Calculated basal-plane product of resistivity and mean free path, basal-plane Drude plasma energy and formation energy for crystals that contain titanium

The table below lists basal-plane product of resistivity and mean free path, basal-plane Drude plasma energy and formation energy for 8 crystals that contain titanium, calculated with PBEsol in VASP 6.6.1.

```
crystal           basal-plane product of resistivity and mean free path (×10⁻¹⁶ Ω m²)  basal-plane Drude plasma energy (eV)  formation energy (eV/atom)
TiPd2 (I4/mmm)                                                                   8.90                                  4.98                      -0.634
TiTa2CN2 (P-3m1)                                                                 6.05                                  8.30                      -1.255
TiW2CN2 (P-6m2)                                                                 18.76                                  3.00                      -0.909
TiCuW2 (R3m)                                                                     6.38                                  5.49                       0.334
TiCu2 (P6/mmm)                                                                  10.49                                  4.53                      -0.120
TiN (rock salt)                                                                  5.98                                  7.89                      -1.954
Ti2Zn (I4/mmm)                                                                   7.97                                  4.23                      -0.165
Ti2Cu (I4/mmm)                                                                  14.94                                  3.61                      -0.121
```

The largest basal-plane product of resistivity and mean free path in the table belongs to TiW2CN2 (18.76 ×10⁻¹⁶ Ω m²), the smallest to TiN (5.98 ×10⁻¹⁶ Ω m²). Crystals with a larger basal-plane product of resistivity and mean free path tend to have a lower basal-plane Drude plasma energy, though not in every case. The tendency does not hold for TiPd2 and Ti2Zn. Although TiPd2 has the larger basal-plane product of resistivity and mean free path, 8.90 ×10⁻¹⁶ Ω m² compared with 7.97 ×10⁻¹⁶ Ω m², its basal-plane Drude plasma energy of 4.98 eV is higher than the 4.23 eV of Ti2Zn.